Each row of the table belongs to one of 12 crystals of space group P-6m2 and gives basal-plane lattice thermal conductivity at 300 K, maximum zone-centre phonon frequency without LO shift, minimum optical phonon frequency and volume per atom, calculated with PBEsol in VASP.

```
crystal    basal-plane lattice thermal conductivity at 300 K (W/(m K))  max. phonon at Γ, no LO shift (cm⁻¹)  min. optical phonon at Γ (cm⁻¹)  volume per atom (Å³)
CsZnSb                                                            2.56                                 200.4                             54.3                  35.2
CsZnAs                                                            3.24                                 232.7                             61.0                  29.8
KZnAs                                                             4.22                                 244.8                             92.6                  26.0
KZnP                                                              7.25                                 328.6                            103.3                  23.8
BaLiBi                                                            3.37                                 334.0                             62.9                  32.6
BaLiAs                                                            3.18                                 357.7                             78.6                  26.4
BaLiP                                                             4.51                                 381.0                            107.3                  24.7
MgZnO2                                                           22.86                                 507.1                            197.2                  11.2
LaLuO3                                                            9.31                                 624.9                             83.3                  19.6
ScGaIn2O6                                                        13.91                                 644.9                             76.8                  12.2
LaScO3                                                            8.93                                 648.4                            110.1                  18.3
Sc3AlN4                                                          19.87                                 740.0                            189.8                  12.4
```

- MgZnO2 shows the highest basal-plane lattice thermal conductivity at 300 K here (22.86 W/(m K)), CsZnSb the lowest (2.56 W/(m K)).
- Crystals with a larger volume per atom mostly have a lower basal-plane lattice thermal conductivity at 300 K, though not without exceptions.
- Against the trend, the basal-plane lattice thermal conductivity at 300 K of BaLiBi (3.37 W/(m K)) is higher than that of BaLiAs (3.18 W/(m K)), even though the volume per atom of BaLiBi is larger, 32.6 Å³ against 26.4 Å³.
- Taking the 4 crystals that contain oxygen as one group, their mean basal-plane lattice thermal conductivity at 300 K is 13.75 W/(m K), against 6.03 W/(m K) for the rest.